Table of mean nearest-neighbour distance and surface energy for films that contain oxygen

Using MACE 0.3.16, the mean nearest-neighbour distance and surface energy of 9 films that contain oxygen were calculated with MACE-MPA-0. The results are tabulated below.

| crystal | crystal structure | film | mean nearest-neighbour distance (Å) | surface energy (J/m²) |
|---|---|---|---|---|
| ZrSiO4(110) | I4_1/amd | 7.1 Å | 1.74 | 1.1 |
| ScAlO3(11-20) | R3c | 10.1 Å | 1.90 | 1.4 |
| ScGaO3(100) | C2/m | 18.8 Å | 1.90 | 0.5 |
| Ta2O5(010) | Cmmm | 6.4 Å | 1.94 | 0.7 |
| Li3SbO4(100) | I4/mmm | 8.3 Å | 1.99 | 0.5 |
| HfO2(010) | Pca2_1 | 15.2 Å | 2.08 | 1.6 |
| Ca2CuO3(001) | Immm | 6.0 Å | 2.10 | 0.7 |
| Cd2SnO4(010) | Pbam | 14.9 Å | 2.14 | 0.8 |
| LaLuO3(100) | Pnma | 6.0 Å | 2.16 | 1.1 |

In these data, the mean nearest-neighbour distance gives no clear indication of the surface energy.